Below you'll find band gap and ionisation energy for 10 films that contain cadmium. These are calculated values (PBE+D3, run in GPAW). For the geometries, I used structures that had already been relaxed with PBEsol, a different method.

```json
[
  {"crystal": "Cd2AsCl(11-20)", "crystal structure": "P3m1", "film": "8.8 Å", "band gap (eV)": 0.7, "ionisation energy (eV)": 5.111},
  {"crystal": "CdTe(110)", "crystal structure": "zinc blende", "film": "6.9 Å", "band gap (eV)": 1.5, "ionisation energy (eV)": 5.215},
  {"crystal": "Cd2SnTeSe2(11-20)", "crystal structure": "P-3m1", "film": "4.2 Å", "band gap (eV)": 1.4, "ionisation energy (eV)": 5.255},
  {"crystal": "Cd2SeS(110)", "crystal structure": "P4/mmm", "film": "5.5 Å", "band gap (eV)": 0.8, "ionisation energy (eV)": 5.342},
  {"crystal": "Cd3TeSeS(010)", "crystal structure": "Cm", "film": "8.7 Å", "band gap (eV)": 1.5, "ionisation energy (eV)": 5.620},
  {"crystal": "CdO(110)", "crystal structure": "zinc blende", "film": "7.2 Å", "band gap (eV)": 0.6, "ionisation energy (eV)": 5.710},
  {"crystal": "Mg2ZnCdO4(11-20)", "crystal structure": "P3m1", "film": "6.6 Å", "band gap (eV)": 1.8, "ionisation energy (eV)": 5.770},
  {"crystal": "MgCdSe2(110)", "crystal structure": "I-42d", "film": "8.5 Å", "band gap (eV)": 2.1, "ionisation energy (eV)": 6.034},
  {"crystal": "CdZnS2(11-20)", "crystal structure": "P3m1", "film": "9.8 Å", "band gap (eV)": 2.0, "ionisation energy (eV)": 6.096},
  {"crystal": "Cd2H2BrClO2(11-20)", "crystal structure": "P3m1", "film": "9.2 Å", "band gap (eV)": 2.7, "ionisation energy (eV)": 6.729}
]
```

The ionisation energy ranges from 5.111 eV for Cd2AsCl(11-20) up to 6.729 eV for Cd2H2BrClO2(11-20). As a rule, a higher ionisation energy goes along with a larger band gap in this table, though it doesn't hold for every pair.

CdO(110) and CdTe(110) go against it. The ionisation energy of CdO(110) is higher than that of CdTe(110) (5.710 eV and 5.215 eV), but the band gap of CdO(110) is smaller: 0.6 eV compared with 1.5 eV. Averaged over the 3 crystals that contain oxygen, the ionisation energy is 6.070 eV, compared with 5.525 eV for the others.